Films that contain nitrogen: ionisation energy, band gap and electron affinity

Below are 6 films that contain nitrogen. Their ionisation energy, band gap and electron affinity come from calculations with LDA in CP2K 2026.2. The structures used here come from an earlier relaxation with PBEsol.

| crystal | crystal structure | film | ionisation energy (eV) | band gap (eV) | electron affinity (eV) |
|---|---|---|---|---|---|
| Sc3Ga2N5(110) | I4/mmm | 6.6 Å | 4.322 | 0.8 | 3.55 |
| Al3InN4(010) | Cm | 8.0 Å | 5.720 | 1.6 | 4.10 |
| AlN(11-20) | wurtzite | 4.7 Å | 5.590 | 2.1 | 3.48 |
| YAl2N3(110) | Cmc2_1 | 15.0 Å | 4.047 | 2.2 | 1.87 |
| Si3N4(0001) | P6_3/m | 5.8 Å | 6.623 | 2.5 | 4.15 |
| SiGeN2O(001) | P2_1 | 9.6 Å | 6.819 | 2.7 | 4.09 |

Crystals with a larger electron affinity mostly have a higher ionisation energy as well. This is a trend, not a strict rule. Sc3Ga2N5(110) does not fit the trend when compared with AlN(11-20). It has the larger electron affinity of the two (3.55 eV and 3.48 eV). However, its ionisation energy is lower (4.322 eV and 5.590 eV).